This table presents the formation energy and Young's modulus of 11 crystals of four elements. The values were computed with PET-MAD-S 1.6 using UPET.

```
crystal              formation energy (eV/atom)  Young's modulus (GPa)
Na3Li3Br2Cl4 (C2/m)                       -2.00                   40.0
BeCdTeSe (P3m1)                           -0.49                   63.4
CsKPt4Se6 (R3m)                           -0.76                   34.5
TaWSi2Ge2 (Amm2)                          -0.13                  324.8
AlAuPt10As2 (Pmmm)                        -0.33                  153.4
Ga6AsP4N (P1)                             -0.43                  134.3
CaCuAuSn2 (P2/m)                          -0.41                   56.3
Rb2CdI3Cl (Immm)                          -1.54                   16.9
WMoBiP3 (Cm)                              -0.10                  237.3
Ba2BrClF2 (P2_1/m)                        -3.59                   49.7
AlGa2BP4 (Pm)                             -0.40                  152.4
```

A higher Young's modulus is usually accompanied by a higher formation energy in this table. An exception is Ba2BrClF2 compared with CsKPt4Se6. Its Young's modulus is higher: 49.7 GPa versus 34.5 GPa. Its formation energy is lower: -3.59 eV/atom versus -0.76 eV/atom. At the upper end of the range of Young's moduli stands TaWSi2Ge2 with 324.8 GPa, and at the lower end Rb2CdI3Cl with 16.9 GPa.